### Results for crystals with the wurtzite structure, bulk modulus, lattice parameter a, transverse speed of sound and shear modulus

Below are the bulk modulus, lattice parameter a, transverse speed of sound and shear modulus for 6 crystals with the wurtzite structure, calculated with PBE+D4 as implemented in CP2K 2026.2.

```
crystal	bulk modulus (GPa)	a (Å)	transverse speed of sound (km/s)	shear modulus (GPa)
SiC	220.16	3.0669	7.7	194.6
BP	170.09	3.1626	7.5	171.9
CuCl	52.12	3.7580	1.5	10.0
AlP	87.57	3.8482	4.5	47.2
InP	64.97	4.1685	2.6	30.8
CuI	44.22	4.2614	1.6	14.7
```

The transverse speed of sound is highest for SiC, at 7.7 km/s, and lowest for CuCl, at 1.5 km/s. Every crystal holds the same position whether the table is ordered by transverse speed of sound or by shear modulus.